## Maximum shift of a host atom, outward shift of the neighbours and maximum gap near the Fermi level computed for point defects in crystals that contain phosphorus

The table lists maximum shift of a host atom, outward shift of the neighbours and maximum gap near the Fermi level for 8 point defects in crystals that contain phosphorus, calculated with PBEsol in GPAW 26.7.0.

```
crystal  crystal structure                                                                                         defect  max. shift of a host atom (Å)  mean outward shift of neighbours (Å)  max. gap near the Fermi level (eV)
Al3GaP4              P-43m                                                             P-on-Ga antisite, cell of 32 atoms                           0.01                                   0.0                                 0.7
B2PN                   R3m                                                                    N vacancy, cell of 27 atoms                           1.68                                  -0.4                                 0.5
ZnGeP2               I-42d                                                            Ge-on-Zn antisite, cell of 32 atoms                           0.04                                   0.0                                 0.5
AlInP2               P-4m2                                                                   Al vacancy, cell of 31 atoms                           0.21                                  -0.2                                 1.4
BP             zinc blende                                                              B-on-P antisite, cell of 54 atoms                           0.14                                  -0.1                                 0.9
AlIn2P3               P3m1                                                                   Al vacancy, cell of 23 atoms                           0.47                                  -0.1                                 1.0
Al4AsP3                 Cm                                                                   As vacancy, cell of 31 atoms                           0.45                                  -0.3                                 1.0
Al2AsP                 R3m  Al vacancy (next to 1 As and 3 P), +1.2% biaxial strain in the (0001) plane, cell of 51 atoms                           0.51                                  -0.2                                 1.2
```

The outward shift of the neighbours and the maximum shift of a host atom tend to move in opposite directions across the table. The Al vacancy in AlIn2P3 and the Al vacancy in AlInP2 go against this: the Al vacancy in AlIn2P3 has the larger outward shift of the neighbours (-0.1 Å against -0.2 Å), yet its maximum shift of a host atom is larger, 0.47 Å against 0.21 Å. The N vacancy in B2PN has the largest maximum shift of a host atom in the table, 1.68 Å, and the P-on-Ga antisite in Al3GaP4 the smallest, 0.01 Å.